Calculations with MS1 in VASP were carried out for 14 crystals that contain silicon, and the resulting minimum direct gap and density are collected in the table.

| crystal | structure | minimum direct gap (eV) | density (g/cm³) |
|---|---|---|---|
| Si3N4 | P6_3/m | 5.21 | 3.18 |
| SiO2 | Pa-3 | 5.12 | 4.51 |
| Si3GeO8 | Pmmm | 4.69 | 4.79 |
| SiS2 | I-42d | 4.06 | 2.22 |
| SiC | P6_3mc | 3.82 | 3.20 |
| CdSiP2 | I-42d | 1.81 | 3.94 |
| Si9Ge | I-4 | 1.77 | 2.64 |
| Li2CdSiTe4 | I-42m | 1.72 | 4.51 |
| Si9Sn | I-4 | 1.67 | 2.88 |
| Si9C | I-4 | 1.61 | 2.48 |
| CdSiAs2 | I-42d | 1.09 | 5.01 |
| SiSn | P6_3mc | 0.77 | 4.45 |
| SiGe | P-6m2 | 0.73 | 3.91 |
| CdCu2SiTe4 | I-42m | 0.70 | 5.85 |

In this set of crystals, minimum direct gap and density do not appear to be related in any clear way. The mean minimum direct gap is 1.33 eV for the 4 crystals that contain cadmium and 2.94 eV for all others in the table.